Below are 10 crystals of space group Amm2 that contain gold with their densities of states near the Fermi level. The values come from LAK calculations in VASP 6.6.1. All structures were first relaxed using PBEsol. The mean atomic mass is fixed by the formula and is not an output of the calculations.

```
crystal,DOS within 0.2 eV of the Fermi level (states/eV per atom),mean atomic mass (u)
Hf2Ga3Au3,0.45,144.6
Sr4InAuN2,0.20,86.3
Hf2Al3Au3,0.41,128.6
Ni5AuSn2,0.56,91.0
LaTaCoAu,0.76,143.9
Ca2AuGe,0.50,87.4
LaHfCoAu,0.73,143.3
LaTiCoAu,0.89,110.7
Hf2In3Au3,0.43,161.5
Au2GeCO,0.25,98.9
```

The density of states near the Fermi level does not follow the mean atomic mass in any evident way in these data.